### Films with (100) faces: computed minimum direct gap and ionisation energy

Using Quantum ESPRESSO at the PBEsol level, we obtain the minimum direct gap and ionisation energy of 13 films with (100) faces, listed in the table.

| crystal | crystal structure | film | minimum direct gap (eV) | ionisation energy (eV) |
|---|---|---|---|---|
| Sc2GeTe2Se2(100) | Imm2 | 11.2 Å | 0.77 | 4.607 |
| In5Sb2As3(100) | I-4m2 | 8.9 Å | 0.61 | 4.628 |
| AlIn4As5(100) | I-4m2 | 8.5 Å | 0.92 | 4.957 |
| InCd2CuS4(100) | I-42m | 5.6 Å | 1.48 | 4.991 |
| Ga5As4P(100) | Imm2 | 7.9 Å | 0.98 | 5.038 |
| Sr2LiReO6(100) | I4/m | 5.5 Å | 1.28 | 5.106 |
| Mg5TeS4(100) | I-4m2 | 8.3 Å | 1.84 | 5.143 |
| Si9C(100) | Imm2 | 3.7 Å | 1.13 | 5.206 |
| LiCuBr2(100) | Pmn2_1 | 6.0 Å | 2.43 | 5.283 |
| La2AlGaO6(100) | I4/m | 10.8 Å | 3.38 | 6.228 |
| LaYV2O8(100) | I-4m2 | 10.9 Å | 3.04 | 7.111 |
| ZrTiO4(100) | Pmma | 3.9 Å | 3.18 | 7.129 |
| GaPO4(100) | I-4 | 9.9 Å | 3.29 | 8.506 |

The minimum direct gap spans from 0.61 eV for In5Sb2As3(100) to 3.38 eV for La2AlGaO6(100). The table shows a tendency for the minimum direct gap to increase with the ionisation energy. A comparison of Si9C(100) and InCd2CuS4(100) runs against this tendency. Si9C(100) has the higher ionisation energy of the two (5.206 eV against 4.991 eV), while its minimum direct gap (1.13 eV) is smaller than that of InCd2CuS4(100) (1.48 eV). A further exception appears for ZrTiO4(100) and La2AlGaO6(100). Although ZrTiO4(100) has the higher ionisation energy, with 7.129 eV against 6.228 eV for La2AlGaO6(100), the calculation gives ZrTiO4(100) a minimum direct gap of 3.18 eV, which is smaller than the 3.38 eV of La2AlGaO6(100). The mean minimum direct gap is 2.83 eV among the 5 crystals that contain oxygen and 1.27 eV among the others. Close values of the ionisation energy (5.206 eV for Si9C(100), 5.283 eV for LiCuBr2(100)) do not bring close values of the minimum direct gap, which are 1.13 eV and 2.43 eV.